Computed elastic constant C12, elastic constant C13 and formation energy of crystals of space group R3m

The table below lists the elastic constant C12, elastic constant C13 and formation energy of 14 crystals of space group R3m, calculated with PBEsol in the unnamed plane-wave code.

```
crystal      C12 (GPa)  C13 (GPa)  formation energy (eV/atom)
ZrTi2NbN4        166.4      212.5                       -1.72
WMoGe            139.7      161.8                        0.25
MoGeC2           138.3      106.8                        0.60
ZrTiSnPbO6       115.8       74.9                       -2.43
AlGa3InN5        109.0       87.9                       -0.58
ZrTiGe            92.9       89.6                       -0.27
Ga4SbAsP2         80.3       33.3                       -0.26
GaAgSn            60.8       60.8                        0.07
Zn3HgSeS3         54.0       44.2                       -0.62
Mg2Zn2CdS5        51.4       43.8                       -1.01
AlGa3InP5         49.0       41.5                       -0.38
Zn5Cd2Se7         45.4       38.5                       -0.62
Ga7Sb2As2P3       39.5       32.8                       -0.25
ZnAlSbSe          35.0       31.8                       -0.36
```

The elastic constant C13 was highest for ZrTi2NbN4 (212.5 GPa) and lowest for ZnAlSbSe (31.8 GPa). A higher elastic constant C12 mostly went together with a higher elastic constant C13. Against the tendency, Ga4SbAsP2 shows a higher elastic constant C12 than Mg2Zn2CdS5 (80.3 GPa vs. 51.4 GPa), while its elastic constant C13 is lower (33.3 GPa vs. 43.8 GPa). A mean elastic constant C13 of 125.7 GPa was found for the 3 crystals that contain zirconium, compared with 62.1 GPa for the remainder.